For 14 crystals that contain titanium we calculated the formation energy and density with optB88-vdW, using CP2K, and the results are collected in the following table. The mean atomic mass simply follows from each formula and does not come from the calculations.

```
crystal,structure,formation energy (eV/atom),mean atomic mass (u),density (g/cm³)
CaLa2Ti,P-3m1,0.30,91,4.6
TiVSi2Ge2,C2,-0.19,50,5.6
TiGe2,Cmcm,-0.31,64,6.3
TiMo3Te8,P-6m2,-0.32,113,6.7
TiGe2,Fddd,-0.33,64,6.4
TiTaAl6,C2/m,-0.37,49,5.1
Sr2Ti2GaIr4,C2/m,-0.59,123,9.5
TiWTe2S2,P-6m2,-0.66,92,6.7
Ti4TeSe3C2,Amm2,-0.72,58,4.6
TiSnS4,P-3m1,-0.98,49,3.8
TiReMo2S8,Imm2,-1.14,57,5.2
TiSeS,P3m1,-1.39,53,4.2
Ti2BrN2Cl,Pmm2,-1.79,40,3.8
HfTiN2,P-6m2,-1.98,64,9.9
```

- On the whole, the mean atomic mass goes up with the density: where the density is higher, the mean atomic mass tends to be higher too.
- The tendency does not hold everywhere. Compare TiVSi2Ge2 and CaLa2Ti: the density is 5.6 g/cm³ for TiVSi2Ge2 and 4.6 g/cm³ for CaLa2Ti, while the mean atomic mass is 50 u for TiVSi2Ge2 and 91 u for CaLa2Ti, so the mean atomic mass of TiVSi2Ge2 is lower.
- The comparison between CaLa2Ti and TiVSi2Ge2 is settled by volume. With 33.051 Å³ per atom against 14.883 Å³, the atoms of CaLa2Ti are spread out enough that, despite their greater mass, its density ends up lower, since density is the mean atomic mass divided by the volume per atom.